I computed the electron affinity, band gap and ionisation energy of 6 films with (110) faces at the PBE0@PBE level with GPAW 26.7.0, and the table below summarizes the values. The structures used here are those obtained from an earlier relaxation with PBEsol.

```
crystal       crystal structure                   film  electron affinity (eV)  band gap (eV)  ionisation energy (eV)
RbBr(110)             CsCl type                  8.6 Å                   0.964          5.505                     6.5
ZnS(110)            zinc blende                  7.6 Å                   2.861          4.417                     7.3
InAlN2(110)               I-42d                  5.0 Å                   3.781          2.509                     6.3
GaP(110)            zinc blende                  9.6 Å                   3.872          2.227                     6.1
InP(110)                      –  8 Å, P at the surface                   3.325          2.648                     6.0
Rb4HCl3(110)             P4/mmm                  6.5 Å                   0.511          4.558                     5.1
```

In this set, the band gap is largest for RbBr(110) and smallest for GaP(110). Looking at the electron affinities and band gaps together, a larger electron affinity is mostly accompanied by a smaller band gap. This does not hold for RbBr(110) and Rb4HCl3(110). Although the electron affinity of RbBr(110) is larger (0.964 eV compared with 0.511 eV), its band gap of 5.505 eV is larger than the 4.558 eV of Rb4HCl3(110).